Calculated mean nearest-neighbour distance, transverse speed of sound and effective electron mass of crystals of two elements

This table holds the mean nearest-neighbour distance, transverse speed of sound and effective electron mass that I calculated for 9 crystals of two elements. The calculations were done with PBE in ABINIT.

```
crystal    structure  mean nearest-neighbour distance (Å)  transverse speed of sound (km/s)  electron mass (mₑ)
SnC7           P-43m                               1.7178                               6.1               0.495
LiCl       rock salt                               2.5806                               3.1               0.469
NaCl       rock salt                               2.8548                               2.6               0.403
SiGe           P-6m2                               2.3991                               3.8               0.396
BP       zinc blende                               1.9705                               7.4               0.314
GaN         wurtzite                               1.9694                               4.2               0.158
CuI      zinc blende                               2.6341                               1.6               0.149
GaN      zinc blende                               1.9718                               4.2               0.140
InP      zinc blende                               2.5828                               2.6               0.035
```

The largest value of transverse speed of sound in this set, 7.4 km/s, is that of BP. The smallest, 1.6 km/s, is that of CuI. Crystals with a higher transverse speed of sound mostly have a smaller mean nearest-neighbour distance. An exception is NaCl: its transverse speed of sound (2.6 km/s) is higher than that of CuI (1.6 km/s), yet its mean nearest-neighbour distance (2.8548 Å) is larger than that of CuI (2.6341 Å).